### Computed band gap, mean nearest-neighbour distance and density for crystals that contain silver

The band gap, mean nearest-neighbour distance and density shown here for 10 crystals that contain silver come from optPBE-vdW calculations run in VASP. The mean atomic mass column comes straight from the chemical formula, not from the calculations. Whether every one of these crystals can be made is not something these calculations show. A few exist only on paper.

| crystal | structure | band gap (eV) | mean nearest-neighbour distance (Å) | density (g/cm³) | mean atomic mass (u) |
|---|---|---|---|---|---|
| InAg2Au | P4/mmm | 0.00 | 2.960 | 11.358 | 131.88 |
| Cu3Ag3Pt | Cmcm | 0.00 | 2.676 | 11.067 | 101.33 |
| AgBi3As2Te2 | P-4m2 | 0.00 | 2.887 | 6.218 | 142.48 |
| CuAgHgSiSe4 | I-4 | 0.00 | 2.448 | 5.862 | 89.50 |
| ZnAg2GeTe4 | I-4 | 0.00 | 2.713 | 5.622 | 108.02 |
| Ga3AgAs2Te2 | P-4m2 | 0.00 | 2.600 | 5.363 | 90.26 |
| AlAgTe2 | I-42d | 1.02 | 2.707 | 5.092 | 97.51 |
| ZnCuAgSiSe4 | I-4 | 0.15 | 2.421 | 5.073 | 72.60 |
| Y3AgAs2Te2 | P-4m2 | 1.00 | 2.830 | 5.022 | 97.45 |
| Ag2C2SN2O | Pm | 2.04 | 1.485 | 3.567 | 39.48 |

In most cases, the crystals with a higher mean atomic mass also show a larger mean nearest-neighbour distance. Not every pair fits. The mean atomic mass of Cu3Ag3Pt is higher than that of Y3AgAs2Te2 (101.33 u against 97.45 u), and still the mean nearest-neighbour distance of Cu3Ag3Pt is smaller (2.676 Å against 2.830 Å). The largest mean nearest-neighbour distance in the table belongs to InAg2Au, at 2.960 Å, and the smallest mean nearest-neighbour distance belongs to Ag2C2SN2O, at 1.485 Å.